Minimum direct gap, mean nearest-neighbour distance and density of crystals that contain silicon

Below are 11 crystals that contain silicon. The columns give their minimum direct gap, mean nearest-neighbour distance and density. These values come from PBEsol calculations in VASP 6.6.1.

| crystal | structure | minimum direct gap (eV) | mean nearest-neighbour distance (Å) | density (g/cm³) |
|---|---|---|---|---|
| CdCu2SiS4 | Pmn2_1 | 1.08 | 2.2248 | 4.39 |
| Sr2Si | antifluorite | 0.24 | 3.2682 | 3.14 |
| Si3Ge | R3 | 0.69 | 2.3603 | 3.16 |
| ZrSiGeN4 | I2_12_12_1 | 2.91 | 1.8131 | 5.31 |
| InCuSi2O6 | R3 | 0.48 | 1.8338 | 5.60 |
| Si2Ge3 | R-3m | 0.61 | 2.4022 | 4.22 |
| SiSe2 | Cc | 1.98 | 2.2933 | 3.83 |
| SiGeSn2O8 | P-4m2 | 2.47 | 1.7088 | 2.75 |
| LiSiNO | Pca2_1 | 5.51 | 1.7202 | 2.75 |
| MgSiAsP | I2_12_12_1 | 1.08 | 2.3561 | 2.99 |
| TaAlSi2O8 | I-4m2 | 4.33 | 1.6862 | 5.57 |

Of all crystals here, LiSiNO has the largest minimum direct gap. Its value is 5.51 eV. The smallest minimum direct gap is that of Sr2Si, at 0.24 eV. The mean nearest-neighbour distance mostly falls as the minimum direct gap grows. A few crystals may break this pattern. Compare MgSiAsP with InCuSi2O6. The minimum direct gap is larger for MgSiAsP, at 1.08 eV against 0.48 eV. The mean nearest-neighbour distance of MgSiAsP, 2.3561 Å, is nevertheless larger than that of InCuSi2O6, 1.8338 Å. Consider the 4 crystals that contain oxygen. On average their minimum direct gap is 3.20 eV. The other crystals average 1.23 eV.